For this numerical experiment the maximum atomic spin moment and band gap on the k-point mesh of 12 crystals that contain nickel were calculated with r2SCAN, using VASP 6.6.1, and the results are collected in the following table. Before these calculations, the crystal structures had been relaxed with PBE+U. A gap below 0.1 eV counts as zero. The calculations leave open whether each crystal can be made in practice, and some of them exist only on paper.

```
crystal,max. spin moment of an atom (μB),gap on the k-point mesh (eV)
ZnFe8Ni3O16 (Pmm2),4.1,0.84
CdFeNiO4 (Cmcm),3.9,0.59
MnNiPt2O6 (Pbam),3.4,0.11
Na2CoNiF7 (Imma),3.2,0.00
Ba5CrNi2O10 (I4/mmm),2.5,0.00
Na3NiF6 (P2_1/c),2.2,1.08
KNiMo2O8 (P-3m1),2.0,0.00
NaTi2NiF11 (C2/m),1.8,2.66
Li6NiOF6 (I4/mmm),1.6,2.20
Ni6WO12 (R-3),1.1,0.00
Ga7NiBi4O18 (P2),0.9,0.85
K3NiPdO4 (Cmcm),0.6,0.42
```

Comparing the maximum atomic spin moment with the band gap on the k-point mesh, we find no consistent pattern in these data.